# Maximum gap near the Fermi level and distance to the site's neighbours in point defects in crystals that contain hafnium

This table covers 6 point defects in crystals that contain hafnium. It gives their maximum gap near the Fermi level and distance to the site's neighbours, calculated with PBEsol. The program was GPAW.

\begin{tabular}{lrrrr}
\hline
crystal & crystal structure & defect & max. gap near the Fermi level (eV) & mean distance to neighbours (Å) \\
\hline
Zr3HfO8 & Pmm2 & Ti-doped, cell of 24 atoms & 3.35 & 1.881 \\
HfFe2MoSb2 & R3m & Zr-doped, cell of 24 atoms & 0.36 & 2.828 \\
HfSe2 & – & 7.14\% Br, sheet & 0.56 & 2.804 \\
HfTi3O8 & Cmmm & 12.5\% N & 1.51 & 2.042 \\
HfSeS & – & I-doped, sheet, cell of 36 atoms & 0.67 & 2.984 \\
HfS2 & – & Se-doped, sheet, cell of 36 atoms & 1.04 & 2.664 \\
\hline
\end{tabular}

The largest maximum gap near the Fermi level belongs to Ti-doped Zr3HfO8, at 3.35 eV. The smallest maximum gap near the Fermi level belongs to Zr-doped HfFe2MoSb2, at 0.36 eV. In most cases a larger maximum gap near the Fermi level goes with a smaller distance to the site's neighbours. This is a tendency, not a law. Not every pair fits. For I-doped HfSeS the maximum gap near the Fermi level is 0.67 eV and the distance to the site's neighbours is 2.984 Å. For Zr-doped HfFe2MoSb2 they are 0.36 eV and 2.828 Å. The distance to the site's neighbours of I-doped HfSeS is larger, although its maximum gap near the Fermi level is larger.